### Calculated net spin moment per atom and Fermi velocity for crystals that contain cobalt

The table below lists the net spin moment per atom and Fermi velocity of 10 crystals that contain cobalt, all calculated with AM05 in SIESTA.

| crystal | net moment per atom (μB) | mean Fermi velocity (×10⁵ m/s) |
|---|---|---|
| CoAu (R-3m) | 0.9 | 3.1 |
| CoSi (CsCl type) | 0.2 | 2.6 |
| Co2NCl (P3m1) | 0.3 | 1.3 |
| CoNi (CsCl type) | 1.1 | 2.1 |
| Co2AgRh (P3m1) | 1.0 | 3.7 |
| Ti2CoCu (P4mm) | 0.1 | 1.9 |
| AlCoRh (P3m1) | 0.3 | 2.9 |
| Fe2Co (Fmmm) | 2.2 | 3.5 |
| MnCo2Si (Heusler) | 1.2 | 4.9 |
| Co3Au (Cu3Au type) | 1.3 | 3.3 |

The Fermi velocity and the net spin moment per atom tend to move together. A higher Fermi velocity usually comes with a larger net spin moment per atom, but not in every case. One exception is CoAu compared with CoNi. Although the Fermi velocity of CoAu is higher, at 3.1 ×10⁵ m/s against 2.1 ×10⁵ m/s, its net spin moment per atom of 0.9 μB is smaller than the 1.1 μB of CoNi.

A second exception concerns Co2AgRh and Co3Au. Co2AgRh has the higher Fermi velocity, 3.7 ×10⁵ m/s against 3.3 ×10⁵ m/s, yet its net spin moment per atom is smaller than that of Co3Au, 1.0 μB against 1.3 μB. The Fermi velocity spans from 1.3 ×10⁵ m/s for Co2NCl up to 4.9 ×10⁵ m/s for MnCo2Si.